# Crystals that contain sulfur compared by band gap, density and mean nearest-neighbour distance

This table gathers the band gap, density and mean nearest-neighbour distance of 15 crystals that contain sulfur, all computed at the r2SCAN level with VASP.

```
crystal      structure  band gap (eV)  density (g/cm³)  mean nearest-neighbour distance (Å)
Hg4SeS3           Pmmm          0.000              9.3                                2.751
PbSnS2            Pmmm          0.000              6.3                                2.924
NbRe3Te4S4         R3m          0.000              8.0                                2.499
TiRe3Te4S4         R3m          0.000              7.7                                2.473
Ni2SeS           P-6m2          0.000              6.7                                2.412
AgGaS2          I4/mcm          0.338              5.0                                2.398
CdHgS2          Pmc2_1          0.680              6.1                                2.552
MgCdS2          P4/mmm          0.712              4.4                                2.674
NbInCS             R3m          0.766              5.7                                2.370
HfSnS4           I-4m2          1.133              4.6                                2.512
Zn2Cd4Se3S3       P3m1          1.229              5.0                                2.485
Cd5Se2S3            Cm          1.254              5.1                                2.569
In2CdSe2S2          C2          1.659              4.8                                2.528
Al4SeC2S           I-4          1.866              3.2                                2.079
Mg3ZnSe2S2          Cm          2.938              3.2                                2.433
```

A larger band gap usually goes along with a lower density, although the pattern is not strict. The trend fails for Cd5Se2S3 against MgCdS2: Cd5Se2S3 leads in band gap (1.254 eV against 0.712 eV), but its density is higher (5.1 g/cm³ against 4.4 g/cm³).